### Computed work function and maximum atomic spin moment for films with (100) faces

The table below lists the work function and maximum atomic spin moment of 9 films with (100) faces, all calculated with WC in SIESTA. Structures used here came from an earlier relaxation with PBEsol.

```
crystal       crystal structure   film  work function (eV)  max. spin moment of an atom (μB)
FeCo2Ni(100)              I-4m2  7.0 Å                4.37                              2.98
HfVO4(100)              P-42_1m  7.0 Å                4.72                              1.58
FeCoNi(100)                I4mm  4.9 Å                4.08                              2.91
KMnCuS2(100)              I-4m2  5.8 Å                3.64                              4.00
CoCu4(100)                 C2/m  3.7 Å                4.84                              1.77
MnGaNi2(100)             I4/mmm  7.5 Å                4.33                              4.11
TiVO4(100)              P-42_1m  6.8 Å                5.25                              1.43
Mn2As(100)               P4/nmm  8.9 Å                3.79                              3.36
Co2C(100)                  Pnnm  4.3 Å                4.53                              1.00
```

TiVO4(100) came out with the largest work function (5.25 eV), while KMnCuS2(100) had the smallest work function (3.64 eV). In most cases, a crystal with a larger work function showed a smaller maximum atomic spin moment. CoCu4(100) and Co2C(100) were one exception. Although CoCu4(100) had the larger work function (4.84 eV, against 4.53 eV for Co2C(100)), its maximum atomic spin moment of 1.77 μB was larger than the 1.00 μB of Co2C(100). The mean work function was 3.92 eV among the 3 crystals that contain manganese and 4.63 eV among the rest.